Formation energy and density of states near the Fermi level of crystals that contain molybdenum

Listed below are 13 crystals that contain molybdenum with their formation energy and density of states near the Fermi level, as computed with r2SCAN in VASP.

| crystal | formation energy (eV/atom) | DOS within 0.2 eV of the Fermi level (states/eV per atom) |
|---|---|---|
| Rh3Mo2 (P-3m1) | 0.119 | 1.277 |
| TiCu2Mo (P4mm) | 0.113 | 1.025 |
| Pt2WMo5 (P-4m2) | −0.090 | 0.895 |
| IrMoSi (half-Heusler) | −0.336 | 0.737 |
| ZrTa2MoC2 (P3m1) | −0.554 | 0.551 |
| WMo3 (C2/m) | −0.002 | 0.505 |
| NbIr6Mo (P-6m2) | −0.531 | 0.458 |
| TaNbMoC3 (P3m1) | −0.436 | 0.458 |
| VMoN2 (P3m1) | −0.924 | 0.405 |
| NbCr2MoN2 (P4mm) | −0.543 | 0.386 |
| HfTi2MoC4 (P2/m) | −0.816 | 0.365 |
| Sr2TiMoO6 (Fm-3m) | −3.073 | 0.334 |
| W2MoC3 (P-6m2) | −0.214 | 0.164 |

A higher density of states near the Fermi level tends to accompany a higher formation energy, though not in every case. ZrTa2MoC2 departs from this tendency: its density of states near the Fermi level is higher than that of W2MoC3 (0.551 states/eV per atom against 0.164 states/eV per atom), yet its formation energy is lower (−0.554 eV/atom against −0.214 eV/atom). Averaged over the 4 crystals that contain carbon, the density of states near the Fermi level is 0.385 states/eV per atom. Over the other crystals it is 0.669 states/eV per atom.